Calculated density of states near the Fermi level, c-axis Drude plasma energy and c-axis product of resistivity and mean free path are tabulated for 6 crystals that contain phosphorus. Calculations were done with r2SCAN in the unnamed plane-wave code.

```json
[
  {"crystal": "BaRu2P2 (I4/mmm)", "DOS within 0.2 eV of the Fermi level (states/eV per atom)": 0.3, "c-axis Drude plasma energy (eV)": 2.60, "c-axis product of resistivity and mean free path (×10⁻¹⁶ Ω m²)": 34.56},
  {"crystal": "SnP (I4mm)", "DOS within 0.2 eV of the Fermi level (states/eV per atom)": 0.2, "c-axis Drude plasma energy (eV)": 2.91, "c-axis product of resistivity and mean free path (×10⁻¹⁶ Ω m²)": 69.11},
  {"crystal": "VP (NiAs type)", "DOS within 0.2 eV of the Fermi level (states/eV per atom)": 0.6, "c-axis Drude plasma energy (eV)": 3.49, "c-axis product of resistivity and mean free path (×10⁻¹⁶ Ω m²)": 12.66},
  {"crystal": "TiP (NiAs type)", "DOS within 0.2 eV of the Fermi level (states/eV per atom)": 0.7, "c-axis Drude plasma energy (eV)": 4.67, "c-axis product of resistivity and mean free path (×10⁻¹⁶ Ω m²)": 8.53},
  {"crystal": "LiCu2P2 (I4/mmm)", "DOS within 0.2 eV of the Fermi level (states/eV per atom)": 0.2, "c-axis Drude plasma energy (eV)": 5.03, "c-axis product of resistivity and mean free path (×10⁻¹⁶ Ω m²)": 16.54},
  {"crystal": "AlP2 (P6/mmm)", "DOS within 0.2 eV of the Fermi level (states/eV per atom)": 0.4, "c-axis Drude plasma energy (eV)": 8.39, "c-axis product of resistivity and mean free path (×10⁻¹⁶ Ω m²)": 8.61}
]
```

A higher density of states near the Fermi level mostly goes with a smaller c-axis product of resistivity and mean free path here. Compare BaRu2P2 (density of states near the Fermi level 0.3 states/eV per atom, c-axis product of resistivity and mean free path 34.56 ×10⁻¹⁶ Ω m²) with LiCu2P2 (density of states near the Fermi level 0.2 states/eV per atom, c-axis product of resistivity and mean free path 16.54 ×10⁻¹⁶ Ω m²). BaRu2P2 has the higher density of states near the Fermi level, yet the larger c-axis product of resistivity and mean free path.